For 11 cadmium-doped crystals I calculated the substitution energy and distance to the site's neighbours with PET-OMat-S, running the calculations in UPET. The results are in the table that follows.

<table>
<tr><th>crystal</th><th>crystal structure</th><th>defect</th><th>substitution energy (eV)</th><th>mean distance to neighbours (Å)</th></tr>
<tr><td>SiC</td><td>zinc blende</td><td>Cd-doped, cell of 54 atoms</td><td>5.75</td><td>2.16</td></tr>
<tr><td>Al7GaN8</td><td>Cmmm</td><td>Cd-doped, cell of 32 atoms</td><td>6.29</td><td>2.23</td></tr>
<tr><td>Sc5GaN6</td><td>C2/m</td><td>Cd-doped, cell of 24 atoms</td><td>6.26</td><td>2.37</td></tr>
<tr><td>AlCuS2</td><td>I-42d</td><td>Cd-doped, cell of 32 atoms</td><td>0.75</td><td>2.53</td></tr>
<tr><td>GaInP2</td><td>P-4m2</td><td>Cd-doped, cell of 32 atoms</td><td>0.63</td><td>2.55</td></tr>
<tr><td>Au2PbP2</td><td>Cmcm</td><td>Cd-doped, cell of 30 atoms</td><td>0.64</td><td>2.56</td></tr>
<tr><td>FeNi3</td><td>Cu3Au type</td><td>Cd-doped, cell of 32 atoms</td><td>1.38</td><td>2.60</td></tr>
<tr><td>SrAl2Si2</td><td>P-3m1</td><td>Cd-doped, cell of 30 atoms</td><td>0.61</td><td>2.69</td></tr>
<tr><td>In2SnTe</td><td>I-42d</td><td>Cd-doped, cell of 32 atoms</td><td>0.25</td><td>2.87</td></tr>
<tr><td>Cu3AuSn4</td><td>C2/m</td><td>Cd-doped, cell of 32 atoms</td><td>0.97</td><td>2.90</td></tr>
<tr><td>Bi2Sb2Te5Se</td><td>–</td><td>Cd-doped, sheet, cell of 20 atoms</td><td>−0.06</td><td>3.13</td></tr>
</table>

The highest substitution energy in the table belongs to Cd-doped Al7GaN8, at 6.29 eV, and the lowest to Cd-doped Bi2Sb2Te5Se, at −0.06 eV. As a tendency, the distance to the site's neighbours falls as the substitution energy rises in this table. The tendency does not hold for Cd-doped Cu3AuSn4 and Cd-doped GaInP2. The substitution energy of Cd-doped Cu3AuSn4 is 0.97 eV and that of Cd-doped GaInP2 is 0.63 eV, but the distance to the site's neighbours of Cd-doped Cu3AuSn4, 2.90 Å, is larger than the 2.55 Å of Cd-doped GaInP2. A further exception is Cd-doped FeNi3. Its substitution energy is higher than that of Cd-doped AlCuS2 (1.38 eV against 0.75 eV), yet its distance to the site's neighbours is larger (2.60 Å against 2.53 Å). Of the crystals in the table, 3 contain gallium. Their mean substitution energy is 4.39 eV, while the others average 1.29 eV.

The defect energies assume that atoms are exchanged with the pure elements, and the defects carry no charge.